### Calculated density, minimum optical phonon frequency and maximum zone-centre phonon frequency without LO shift of crystals of three elements

For 16 crystals of three elements, the density, minimum optical phonon frequency and maximum zone-centre phonon frequency without LO shift were calculated with PET-OMAD-S, using UPET 0.3.1, and the results are collected in the table. The mean atomic mass in the table is not a calculated result but follows directly from the formula.

```
crystal,structure,mean atomic mass (u),density (g/cm³),min. optical phonon at Γ (cm⁻¹),"max. phonon at Γ, no LO shift (cm⁻¹)"
AuPdPb8,C222,196.1,11.7,25,126.8
LuPd2Sn,Heusler,126.6,11.6,75,130.7
AgPtIr3,R3m,175.9,19.9,52,201.9
SrGeSb,R3,94.0,5.2,-44,221.2
Zn2HgSe3,Imm2,94.7,6.5,34,221.4
CaMg2Sb2,P-3m1,66.4,4.0,77,240.2
ScTi6W,P-6m2,64.5,6.3,85,285.3
ZnAl4Pt,I422,61.4,6.4,89,311.9
TaNbAl2,I4/mmm,82.0,8.3,199,316.5
Na3PSe3,P2_13,48.1,3.3,51,347.8
LiZnCu2,Heusler,49.9,6.9,131,427.8
CuAgN,P-6m2,61.8,7.8,91,538.5
Ru2TeC,Pmn2_1,85.4,9.4,68,649.5
GaAlN2,P-6m2,31.2,5.0,-255,661.9
Ta2SiC,R-3m,100.5,12.1,109,681.3
GeSnC4,P3m1,39.9,6.1,-43,1224.4
```

The mean atomic mass and the maximum zone-centre phonon frequency without LO shift move mostly in opposite directions: a higher mean atomic mass usually goes with a lower maximum zone-centre phonon frequency without LO shift. Ta2SiC and ZnAl4Pt go against this tendency: Ta2SiC has the higher mean atomic mass (100.5 u against 61.4 u), yet its maximum zone-centre phonon frequency without LO shift is higher, 681.3 cm⁻¹ against 311.9 cm⁻¹. No crystal here exceeds GeSnC4 in maximum zone-centre phonon frequency without LO shift, which reaches 1224.4 cm⁻¹, and none falls below AuPdPb8, which comes to 126.8 cm⁻¹. Splitting the table into the 3 crystals that contain carbon and the rest gives mean maximum zone-centre phonon frequency without LO shift values of 851.7 cm⁻¹ and 310.1 cm⁻¹. In the phonon table, negative frequencies stand for imaginary ones. An imaginary frequency means that the structure is not stable in this form.